### Log entry: longitudinal speed of sound, mean nearest-neighbour distance and Young's modulus of crystals that contain copper

Table of longitudinal speed of sound, mean nearest-neighbour distance and Young's modulus for 14 crystals that contain copper. The calculations were done in VASP 6.6.1 with PBE.

```
crystal	structure	longitudinal speed of sound (km/s)	mean nearest-neighbour distance (Å)	Young's modulus (GPa)
CuAu	P4/mmm	3.6	2.740	98.7
MgCuSn	half-Heusler	4.4	2.705	88.2
CuIr	P4/nmm	4.7	2.599	264.0
CuMo	P4/mmm	5.3	2.592	145.7
CuAg3Br4	P-43m	2.8	2.577	16.4
Al3NiCu2	P-3m1	5.9	2.532	135.9
VCu3Se3S	R3m	3.7	2.300	54.2
Cu2S	Cmcm	3.8	2.224	52.1
KCuO	P4/mmm	4.7	2.161	60.0
MgCu2N2	P-3m1	5.8	2.032	132.8
TaCuO3	R-3c	5.9	2.016	172.5
Cu3Ag3N2	P-4m2	4.3	2.008	64.9
Cu4SO	P-43m	4.2	1.914	12.9
LiCuO	Cmme	4.6	1.840	28.4
```

In most cases the crystal with the higher Young's modulus also has the higher longitudinal speed of sound. CuAu and LiCuO don't fit this. The Young's modulus of CuAu is higher (98.7 GPa vs. 28.4 GPa), but its longitudinal speed of sound of 3.6 km/s is lower than the 4.6 km/s of LiCuO. The Young's modulus of CuIr is highest in the table at 264.0 GPa, while that of Cu4SO is lowest at 12.9 GPa. Splitting the table: the 3 crystals that contain sulfur average 39.7 GPa in Young's modulus, the rest 109.8 GPa.